Here we have 13 crystals that contain lithium. Their volume per atom, density and maximum zone-centre phonon frequency without LO shift were computed with SevenNet-l3i5, using SevenNet.

```
crystal	structure	volume per atom (Å³)	density (g/cm³)	max. phonon at Γ, no LO shift (cm⁻¹)
Li2MgGeO4	C2/m	9.18	4.0	596.2
NaLiTa2O6	Cmmm	11.96	6.8	870.9
Na2LiAsO4	P-6m2	12.08	3.3	884.1
LiInSnO4	Pmc2_1	12.61	5.7	649.2
KLiTa2O6	Cmmm	12.71	6.6	875.7
BaLiBiTeO6	F-43m	13.13	7.3	692.8
LiTi2AlO6	Pmm2	13.34	2.8	938.5
Li2GaRh	F-43m	13.55	5.7	423.3
Li2GaPt	F-43m	13.96	8.3	405.3
Na2LiBiO4	P-6m2	14.01	4.8	512.0
Li2GaPd	F-43m	14.29	5.5	378.0
LiTlCo2	P6_3/mmc	14.81	9.2	324.1
Li2AuAsTe4	P-42m	29.87	5.5	338.3
```

For most of these crystals, a higher maximum zone-centre phonon frequency without LO shift goes along with a smaller volume per atom. Look at LiTi2AlO6 and Li2MgGeO4 to see that the rule is not strict: LiTi2AlO6 has a higher maximum zone-centre phonon frequency without LO shift (938.5 cm⁻¹ against 596.2 cm⁻¹), but a larger volume per atom (13.34 Å³ against 9.18 Å³). The highest maximum zone-centre phonon frequency without LO shift in the table belongs to LiTi2AlO6 (938.5 cm⁻¹), the lowest to LiTlCo2 (324.1 cm⁻¹).